Table of ionisation energy, minimum direct gap and electron affinity for films with (010) faces

This table holds 15 films with (010) faces. For each one it gives the ionisation energy, minimum direct gap and electron affinity, as calculated with PBE in GPAW 26.7.0. We did not relax the structures again. They had been relaxed with PBEsol before.

```
crystal	crystal structure	film	ionisation energy (eV)	minimum direct gap (eV)	electron affinity (eV)
ZrHf2O6(010)	–	8 Å, Zr at the surface	3.52	1.92	1.61
CaMgC2N4(010)	C2/m	5.2 Å	4.41	2.86	1.71
Ga3SbAs2(010)	Imm2	18.5 Å	4.53	0.56	3.97
BiSbSe3(010)	Cc	14.9 Å	4.53	0.78	3.88
Bi3SbTe3Se3(010)	Cm	8.5 Å	4.54	0.90	3.81
Si5Ge(010)	Imm2	17.4 Å, H-capped	4.54	0.81	3.73
GaInAsP(010)	Pm	6.1 Å	5.12	0.64	4.48
GaCuSeS(010)	Cc	7.7 Å	5.23	1.32	3.91
PtI2(010)	P2_1/c	12.8 Å	5.46	0.55	4.99
ZnCd2SeS2(010)	Imm2	6.1 Å	5.52	1.70	3.82
PbF2(010)	Pnma	5.8 Å	5.80	4.34	1.47
Si2GeN4(010)	P2_1/m	4.5 Å	5.90	0.81	5.17
MgCd3Se2S2(010)	Cm	4.2 Å	6.02	2.52	3.50
PbCl2(010)	Pnma	4.5 Å	7.13	3.19	3.95
SrF2(010)	Pnma	7.5 Å	7.25	6.10	1.16
```

The electron affinity and the minimum direct gap tend to move in opposite ways. A larger electron affinity usually comes with a smaller minimum direct gap. Among the departures from this tendency is PbCl2(010). Its electron affinity of 3.95 eV exceeds the 3.73 eV of Si5Ge(010), whereas its minimum direct gap (3.19 eV) is larger than the 0.81 eV found for Si5Ge(010).